# Data set on films that contain sulfur, with electron affinity, minimum direct gap and ionisation energy

PBE+D3(BJ) calculations in VASP gave the electron affinity, minimum direct gap and ionisation energy listed here for 10 films that contain sulfur. Relaxation of the structures had been done with PBEsol, ahead of the calculations listed here.

```
crystal,crystal structure,film,electron affinity (eV),minimum direct gap (eV),ionisation energy (eV)
Sn2SeS3(110),Imm2,10.5 Å,5.12,0.7,5.8
MgZn3S4(11-20),P3m1,9.6 Å,3.32,2.8,6.1
Rb2S3(100),Cmc2_1,3.7 Å,2.89,1.8,4.6
LiCuS2(100),Pnnm,11.7 Å,5.21,1.0,5.9
ZnCd2SeS2(100),Imm2,4.1 Å,3.63,2.2,5.8
MgZn2CdS4(11-20),P3m1,9.8 Å,3.67,2.5,6.1
Zn3BeSeS3(11-20),P3m1,9.4 Å,3.20,2.6,5.8
Na3LiS4(11-20),P-6m2,8.6 Å,2.79,1.3,4.1
GaCuTeS(11-20),R3m,4.0 Å,3.64,1.8,5.3
Bi2SO2(100),I4/mmm,7.6 Å,3.20,1.8,4.9
```

A tendency showed between ionisation energy and electron affinity: the two mostly rose together. MgZn3S4(11-20) and Sn2SeS3(110) did not fit the tendency. MgZn3S4(11-20) had the higher ionisation energy, 6.1 eV against 5.8 eV, and still the smaller electron affinity, 3.32 eV against 5.12 eV. The tendency also failed for Zn3BeSeS3(11-20) compared with GaCuTeS(11-20): the ionisation energy was 5.8 eV for Zn3BeSeS3(11-20) and 5.3 eV for GaCuTeS(11-20), so Zn3BeSeS3(11-20) had the higher ionisation energy, but the electron affinity of Zn3BeSeS3(11-20) (3.20 eV) was smaller than that of GaCuTeS(11-20) (3.64 eV). At the top of the range in electron affinity stood LiCuS2(100) with 5.21 eV, and at the bottom Na3LiS4(11-20) with 2.79 eV.